**Crystals that contain magnesium: shear modulus, formation energy and mean nearest-neighbour distance**

The table lists the calculated shear modulus, formation energy and mean nearest-neighbour distance of 18 crystals that contain magnesium, obtained with PBE in GPAW.

| crystal | shear modulus (GPa) | formation energy (eV/atom) | mean nearest-neighbour distance (Å) |
|---|---|---|---|
| K2MgI4 (I4/mmm) | 5.3 | -1.376 | 3.09 |
| Mg4PI5 (P-62m) | 7.7 | -0.935 | 2.69 |
| MgTe (wurtzite) | 12.1 | -0.880 | 2.82 |
| Mg3Bi2 (P-3m1) | 13.7 | -0.225 | 2.99 |
| MgMnSe2 (P-4m2) | 15.0 | -0.838 | 2.54 |
| Mg3TeSeS (P3m1) | 15.5 | -1.157 | 2.58 |
| MgZn2CdS4 (P3m1) | 23.6 | -0.912 | 2.40 |
| MgAl (R-3m) | 27.6 | 0.025 | 2.99 |
| Mg8SiSn3 (Pm-3m) | 28.0 | -0.171 | 2.85 |
| MgTe (rock salt) | 31.0 | -0.814 | 2.98 |
| MgZn2CdO4 (P3m1) | 36.3 | -1.580 | 2.01 |
| Mg2ZnCdO4 (P3m1) | 36.5 | -1.886 | 2.01 |
| CaMgRh4O8 (F-43m) | 38.6 | -1.253 | 2.07 |
| MgSe (rock salt) | 41.6 | -1.242 | 2.75 |
| MgZn3O4 (Pm-3m) | 76.2 | -1.633 | 2.16 |
| MgTiO3 (R3c) | 77.0 | -2.918 | 1.90 |
| MgZnGeO4 (Imma) | 79.5 | -1.889 | 1.90 |
| MgZnSiO4 (Imma) | 91.8 | -2.287 | 1.81 |

A higher shear modulus tends to go with a smaller mean nearest-neighbour distance. MgAl departs from this: its shear modulus is higher than that of Mg4PI5 (27.6 GPa against 7.7 GPa), yet its mean nearest-neighbour distance is larger (2.99 Å against 2.69 Å). The highest shear modulus, 91.8 GPa, belongs to MgZnSiO4, the lowest, 5.3 GPa, to K2MgI4. For the 7 crystals that contain oxygen, the mean shear modulus is 62.3 GPa, against 20.1 GPa for the others.